Using VASP with r2SCAN, we calculated the shear modulus, mean nearest-neighbour distance and Debye temperature of 10 crystals that contain calcium. The table summarizes the values.

<table>
<tr><th>crystal</th><th>shear modulus (GPa)</th><th>mean nearest-neighbour distance (Å)</th><th>elastic Debye temperature (K)</th></tr>
<tr><td>SrCa2AsBr3 (P4/mmm)</td><td>23.5</td><td>3.0080</td><td>265.7</td></tr>
<tr><td>CaH2 (Pnma)</td><td>35.3</td><td>2.2897</td><td>611.7</td></tr>
<tr><td>SrCaS2 (P4/mmm)</td><td>38.4</td><td>2.9444</td><td>392.6</td></tr>
<tr><td>CaGe2 (P6_3mc)</td><td>39.2</td><td>2.6941</td><td>344.2</td></tr>
<tr><td>Ca6SiSnN2 (Fm-3m)</td><td>39.7</td><td>2.6235</td><td>421.1</td></tr>
<tr><td>Ca3SnO (Pm-3m)</td><td>51.5</td><td>2.6144</td><td>429.1</td></tr>
<tr><td>CaCdO2 (P4/mmm)</td><td>69.6</td><td>2.3763</td><td>487.5</td></tr>
<tr><td>BaCaSn2O6 (Fm-3m)</td><td>100.3</td><td>2.2094</td><td>555.2</td></tr>
<tr><td>SrCaTi2O6 (Fm-3m)</td><td>119.2</td><td>2.1043</td><td>746.4</td></tr>
<tr><td>CaSiO3 (cubic perovskite)</td><td>170.8</td><td>1.9355</td><td>1001.7</td></tr>
</table>

In most cases, a higher shear modulus goes together with a smaller mean nearest-neighbour distance. One exception: Ca6SiSnN2 has a higher shear modulus than CaH2 (39.7 GPa against 35.3 GPa), while the mean nearest-neighbour distance of Ca6SiSnN2 is larger (2.6235 Å against 2.2897 Å). The shear modulus ranges from 23.5 GPa for SrCa2AsBr3 to 170.8 GPa for CaSiO3.

Calculations of this kind do not show whether all of these crystals can be made, and some of them exist only on paper.